Below are the effective electron mass, lattice parameter a and band gap for 6 crystals of space group P-43m that contain tellurium. All values are my own calculations, done with PBEsol in GPAW.

| crystal | electron mass (mₑ) | a (Å) | band gap (eV) |
|---|---|---|---|
| Cd4TeS3 | 0.083 | 5.980 | 0.631 |
| MgZn3Te4 | 0.104 | 6.154 | 1.353 |
| CaLi3GaTe4 | 0.243 | 6.409 | 0.615 |
| SrLi3GaTe4 | 0.268 | 6.521 | 0.809 |
| Li3NbTe4 | 1.235 | 6.525 | 1.426 |
| BaLi3GaTe4 | 0.368 | 6.643 | 1.261 |

On the whole, the effective electron mass is larger where the lattice parameter a is larger. BaLi3GaTe4 and Li3NbTe4 go against this. BaLi3GaTe4 has the larger lattice parameter a of the two, 6.643 Å compared with 6.525 Å, but its effective electron mass, 0.368 mₑ, is smaller than the 1.235 mₑ of Li3NbTe4. Taking only the 3 crystals that contain gallium, I get a mean lattice parameter a of 6.524 Å, against 6.220 Å for all other entries.